Computed values of formation energy, effective electron mass, volume per atom and density in crystals that contain gallium

This table covers 10 crystals that contain gallium. For each crystal it gives formation energy, effective electron mass, volume per atom and density. The values come from PBEsol calculations run in Quantum ESPRESSO.

```
crystal,structure,formation energy (eV/atom),electron mass (mₑ),volume per atom (Å³),density (g/cm³)
AlGaIn2S6,R3,-0.70,0.10,19.6,4.40
Sc4AlGa3O12,R3,-2.88,0.53,10.5,4.81
Zn3GaBN4,Cc,-0.17,0.26,12.3,4.98
AlGa5N6,Cm,-0.77,0.19,11.2,5.66
Ga2O3,C2/m,-1.93,0.23,10.6,5.89
Y2ScGaN4,R-3m,-1.44,0.30,12.3,5.90
AlGaIn2N4,Cm,-0.46,0.09,13.1,6.06
GaInCu2O4,C2/m,-1.26,0.47,12.2,6.38
GaInCu2O4,P-3m1,-1.24,0.48,12.2,6.38
AlGaAg2O4,P-3m1,-1.65,0.40,11.5,6.82
```

In this table, a higher formation energy tends to go with a larger volume per atom. The tendency has exceptions. Compare AlGa5N6 with Y2ScGaN4. The formation energy is −0.77 eV/atom for AlGa5N6 and −1.44 eV/atom for Y2ScGaN4, so it is higher for AlGa5N6. The volume per atom is 11.2 Å³ for AlGa5N6 and 12.3 Å³ for Y2ScGaN4, which is smaller for AlGa5N6. A further exception concerns Zn3GaBN4 and AlGaIn2S6. Of the two, Zn3GaBN4 has the higher formation energy: −0.17 eV/atom compared with −0.70 eV/atom. Yet the volume per atom of Zn3GaBN4 is smaller than that of AlGaIn2S6: 12.3 Å³ compared with 19.6 Å³.